Below are gap between filled and empty levels and maximum atomic spin moment of 18 point defects in crystals that contain oxygen, calculated with r2SCAN using the unnamed plane-wave code. The crystal structures were relaxed beforehand with PBEsol.

| crystal | crystal structure | defect | gap between filled and empty levels (eV) | max. spin moment of an atom (μB) |
|---|---|---|---|---|
| HfTiO4 | P2_1 | Ti vacancy, cell of 23 atoms | 0.00 | 0.906 |
| Sr2LaRuO6 | R-3 | La-on-Sr antisite, cell of 30 atoms | 0.00 | 1.527 |
| ScGa2InO6 | R3 | Sc vacancy, cell of 39 atoms | 0.00 | 0.503 |
| BaHfSO2 | P4mm | Hf vacancy, cell of 29 atoms | 0.00 | 0.860 |
| ZnIn2O4 | spinel | In vacancy, cell of 27 atoms | 0.00 | 0.419 |
| Sc3Zn2InO8 | Cm | Sc vacancy (site 1 of 3), cell of 27 atoms | 0.00 | 0.238 |
| TaAlO4 | P2/c | Ta vacancy, cell of 23 atoms | 0.00 | 0.767 |
| NbAlO4 | Pnc2 | Nb-on-Al antisite, cell of 48 atoms | 0.10 | 0.446 |
| GaCuW2O8 | P2 | F-doped, cell of 24 atoms | 0.33 | 0.346 |
| Na2Cu2TeO6 | C2/m | V-doped, cell of 44 atoms | 0.45 | 0.646 |
| BaHgO2 | R-3m | Hg vacancy, cell of 27 atoms | 0.58 | 0.868 |
| YNbO4 | P2/c | 12.5% N | 0.69 | 0.525 |
| CaFeP2O7 | P-1 | O interstitial, cell of 45 atoms | 0.73 | 3.723 |
| ScFeBi2O6 | R3 | Mn-doped, cell of 40 atoms | 0.94 | 3.853 |
| ScInCdO4 | R3m | middle pair of N dopants, cell of 28 atoms | 1.02 | 0.608 |
| GeTe2O6 | P2_1/c | P-doped, cell of 36 atoms | 1.40 | 0.404 |
| CdSO4 | Pmn2_1 | P-doped, cell of 24 atoms | 1.84 | 0.342 |
| Ba2CaWO6 | I4/m | F interstitial, cell of 31 atoms | 1.90 | 0.467 |

Close in maximum atomic spin moment, at 0.346 μB and 0.342 μB, the crystals F-doped GaCuW2O8 and P-doped CdSO4 are far apart in gap between filled and empty levels, at 0.33 eV and 1.84 eV. Across these crystals, knowing the maximum atomic spin moment says little about the gap between filled and empty levels.